Minimum optical phonon frequency, volume per atom and density of crystals of space group R-3m: calculated values

The values in the table are the minimum optical phonon frequency, volume per atom and density of 11 crystals of space group R-3m, each calculated with LDA in SIESTA 5.4.2.

| crystal | min. optical phonon at Γ (cm⁻¹) | volume per atom (Å³) | density (g/cm³) |
|---|---|---|---|
| CaHfN2 | 144 | 12.435 | 8.2 |
| SrHfN2 | 102 | 13.658 | 8.9 |
| PtRu | 123 | 13.927 | 17.7 |
| SrZrN2 | 112 | 14.022 | 6.1 |
| CdGeN2 | 72 | 15.495 | 5.7 |
| NaCrSe2 | 136 | 19.604 | 4.9 |
| Ti3Pb2S2 | 59 | 19.805 | 7.5 |
| MgSn | 121 | 23.073 | 5.1 |
| MgGa2Se4 | 33 | 23.540 | 4.8 |
| TlBiSe2 | 51 | 28.563 | 8.3 |
| NaAs3 | −95 | 31.747 | 3.2 |

The volume per atom and the minimum optical phonon frequency tended to move in opposite directions in this table. One exception was NaCrSe2 compared with SrHfN2. Its volume per atom was larger, at 19.604 Å³ versus 13.658 Å³, but its minimum optical phonon frequency, at 136 cm⁻¹, was higher than the 102 cm⁻¹ of SrHfN2. No crystal in the table exceeded the volume per atom of NaAs3, which came to 31.747 Å³, and none fell below the 12.435 Å³ of CaHfN2.

In the table of phonon frequencies, a negative value stood for an imaginary frequency, which meant that the structure was not stable in this form.